We calculate the density and mean nearest-neighbour distance of 9 crystals of the NiAs type with HSEsol, using the unnamed code, and collect the results in the table below. The formula gives the mean atomic mass, so no calculation enters it.

| crystal | mean atomic mass (u) | density (g/cm³) | mean nearest-neighbour distance (Å) |
|---|---|---|---|
| CrP | 41.48 | 6.0 | 2.276 |
| NiS | 45.38 | 6.0 | 2.329 |
| MoP | 63.46 | 7.6 | 2.427 |
| TaS | 106.50 | 11.9 | 2.487 |
| NbS | 62.48 | 6.9 | 2.490 |
| CuSn | 91.13 | 8.3 | 2.584 |
| InAu | 155.89 | 11.9 | 2.809 |
| AgSn | 113.29 | 8.4 | 2.812 |
| AuBi | 202.97 | 13.6 | 2.866 |

In most cases, a higher mean atomic mass goes together with a higher density. The tendency does not hold for AgSn and TaS. With 113.29 u against 106.50 u, AgSn has the higher mean atomic mass, yet its density (8.4 g/cm³) is lower than that of TaS (11.9 g/cm³). With a volume per atom of 22.39 Å³ against 14.81 Å³, AgSn spreads its mass over more space than TaS does. That is why it is less dense even with the heavier atoms.